## Maximum shift of a host atom, outward shift of the neighbours and defect formation energy of point defects in crystals that contain silicon

This data set contains 13 point defects in crystals that contain silicon. For each, UPET with PET-OMat-S provides the calculated maximum shift of a host atom, outward shift of the neighbours and defect formation energy.

```
crystal    crystal structure                                                defect  max. shift of a host atom (Å)  mean outward shift of neighbours (Å)  defect formation energy (eV)
Ti4Si3Ge                Fmmm  Si vacancy (next to 4 Si and 8 Ti), cell of 31 atoms                            0.0                                 -0.01                         2.042
Si2GeN4                   Pm            Si vacancy (site 1 of 4), cell of 27 atoms                            0.2                                  0.15                        11.092
Si3Ge3N8                  Pm             N vacancy (site 3 of 8), cell of 27 atoms                            0.2                                 -0.03                         3.107
V2SiS2N2               P-6m2                           S vacancy, cell of 27 atoms                            0.4                                  0.10                         2.056
Si3Ge4Sn3                R3m  Si vacancy (next to 1 Ge and 3 Si), cell of 29 atoms                            2.0                                 -0.51                         0.874
TiSiC2                  P3m1             C vacancy (site 8 of 8), cell of 47 atoms                            0.1                                 -0.02                         0.822
Co3NiSi8                Cmmm            Co vacancy (site 2 of 2), cell of 23 atoms                            0.1                                 -0.04                         2.669
SiGe2Sn                 P3m1     Si-on-Ge antisite (site 4 of 4), cell of 32 atoms                            0.0                                 -0.04                         0.097
Zr3W2Si3            P6_3/mcm                          Si vacancy, cell of 31 atoms                            0.4                                 -0.03                         2.866
Si4Ge3Sn                P3m1                   Si-on-Sn antisite, cell of 32 atoms                            0.2                                 -0.16                        -0.387
MnSi                   P2_13                          Mn vacancy, cell of 31 atoms                            0.2                                 -0.04                         1.858
Zn2SiO4                I-42d                          Zn vacancy, cell of 27 atoms                            0.1                                  0.11                         6.144
Sr3CaSi8                 R32            Si vacancy (site 1 of 2), cell of 23 atoms                            0.6                                 -0.09                         0.832
```

The outward shift of the neighbours and the defect formation energy tend to rise together: a larger outward shift of the neighbours usually comes with a higher defect formation energy. The C vacancy in TiSiC2 and the Co vacancy in Co3NiSi8 run against this tendency: the C vacancy in TiSiC2 has the larger outward shift of the neighbours (-0.02 Å against -0.04 Å), yet its defect formation energy is lower (0.822 eV against 2.669 eV). The S vacancy in V2SiS2N2 also breaks the tendency: its outward shift of the neighbours of 0.10 Å is larger than the -0.03 Å of the N vacancy in Si3Ge3N8, yet its defect formation energy of 2.056 eV is lower than the 3.107 eV of the N vacancy in Si3Ge3N8. The Si vacancy in Si2GeN4 has the largest outward shift of the neighbours in the table, at 0.15 Å, and the Si vacancy in Si3Ge4Sn3 has the smallest, at -0.51 Å. The mean outward shift of the neighbours is -0.24 Å among the 3 crystals that contain tin and 0.01 Å among the others. Defect energies here refer to neutral defects, with atoms exchanged with the pure elements.